The table lists the volume per atom and formation energy of 17 crystals that contain tantalum, calculated with r2SCAN in GPAW. The mean atomic mass follows directly from the formula.

```
crystal	structure	mean atomic mass (u)	volume per atom (Å³)	formation energy (eV/atom)
YTaO4	Cmmm	55.64	13.22	-3.4165
ZrTaNb2N4	P3m1	64.25	10.91	-1.4345
TiTaSi2	Cmmm	71.25	15.17	-0.3737
TiTaSi2Ge2	C2	71.71	15.08	-0.3719
TaVNi6	Pmm2	73.01	11.51	-0.2611
Hf2TiTaNbC5	Imm2	73.88	11.51	-0.9722
TaW3Si8	P2/m	79.76	13.73	-0.3132
TiTaC	R3m	80.28	13.54	-0.6786
Ta3Al5	Pmmm	84.72	16.15	-0.2723
Ta3NbB4	Pm-3m	84.87	12.10	-0.7077
TaCoSi	half-Heusler	89.32	14.63	-0.6246
Ti3TaNb4Ru8	P4mm	94.05	15.30	-0.4859
TaGeSnC	Pmm2	96.08	19.48	0.5308
TaGe2	I4/mmm	108.74	16.09	-0.1566
Ta3Nb3Ga4	Amm2	110.05	16.68	-0.3814
TaIr2MoSi2	Pmn2_1	119.58	14.49	-0.7178
Ti3TaW4	Cmmm	132.49	16.42	0.0164
```

The formation energy mostly rises with the volume per atom: a larger volume per atom tends to come with a higher formation energy. TaCoSi goes against this: its volume per atom is larger than that of TaVNi6 (14.63 Å³ against 11.51 Å³), yet its formation energy is lower (-0.6246 eV/atom against -0.2611 eV/atom). A further exception concerns Ti3TaNb4Ru8 and TaW3Si8. Although the volume per atom of Ti3TaNb4Ru8 is larger (15.30 Å³ against 13.73 Å³), its formation energy is lower (-0.4859 eV/atom against -0.3132 eV/atom). At the extremes of volume per atom stand TaGeSnC with 19.48 Å³ and ZrTaNb2N4 with 10.91 Å³.